Computed maximum shift of a host atom and defect formation energy for point defects in crystals that contain arsenic

Below are 8 point defects in crystals that contain arsenic. For each one the table gives the maximum shift of a host atom and defect formation energy, as calculated with PBEsol in VASP.

| crystal | crystal structure | defect | max. shift of a host atom (Å) | defect formation energy (eV) |
|---|---|---|---|---|
| Ti4As3 | I-43d | Ti-on-As antisite, cell of 28 atoms | 0.12 | 5.11 |
| Ga3AsP2 | P-4m2 | P-on-As antisite, cell of 24 atoms | 0.07 | -0.20 |
| AlGaAsP | Pmm2 | As vacancy, cell of 31 atoms | 0.45 | 3.37 |
| AlAs | Imm2 | As vacancy, −1.6% biaxial strain in the (110) plane, cell of 31 atoms | 0.43 | 2.89 |
| K4ZnAsP | R3m | P-on-As antisite, cell of 28 atoms | 0.07 | 0.15 |
| AlIn3As4 | R3m | Al-on-As antisite (site 4 of 4), cell of 32 atoms | 0.07 | 2.04 |
| Al4GaAsP4 | Cm | Al-on-P antisite (site 2 of 4), cell of 30 atoms | 0.19 | 4.40 |
| GaAlAs2 | Cm | Kr interstitial, cell of 25 atoms | 1.51 | 5.09 |

A mean maximum shift of a host atom of 0.53 Å applies to the 5 crystals that contain aluminium, against 0.09 Å for all other entries. There is a general tendency for the defect formation energy to be higher in crystals whose maximum shift of a host atom is larger. Exceptions exist. Take the As vacancy in AlGaAsP: its maximum shift of a host atom, 0.45 Å, is larger than that of the Ti-on-As antisite in Ti4As3, 0.12 Å. Yet its defect formation energy, 3.37 eV, is lower than that of the Ti-on-As antisite in Ti4As3, 5.11 eV. The defects here carry no charge. Energies are given for atoms exchanged with the pure elements.